Calculated values (PET-MAD-S 1.6, UPET) of the elastic constants C11 are tabulated for 10 crystals of three elements. The mean atomic mass is not a calculated result. It follows from the formula.

| crystal | mean atomic mass (u) | C11 (GPa) |
|---|---|---|
| Na3SiH7 (P4/mbm) | 9 | 37.00 |
| LiSrH3 (cubic perovskite) | 20 | 92.86 |
| Al3AsN2 (P3m1) | 31 | 192.85 |
| ScInN2 (R-3m) | 47 | 384.33 |
| BSbP2 (P3m1) | 49 | 175.67 |
| VWO4 (I-4m2) | 50 | 566.71 |
| CdCu4S5 (R3m) | 53 | 105.00 |
| GeSnS2 (R-3m) | 64 | 96.55 |
| Ag2ClF (P4/mmm) | 68 | 57.71 |
| NbAl2Ir (P4/mmm) | 85 | 253.09 |

The elastic constant C11 of VWO4, 566.71 GPa, is the highest elastic constant C11 in the table. At the other end stands Na3SiH7 with 37.00 GPa. The mean atomic mass is of no clear help in judging the elastic constant C11 for these crystals.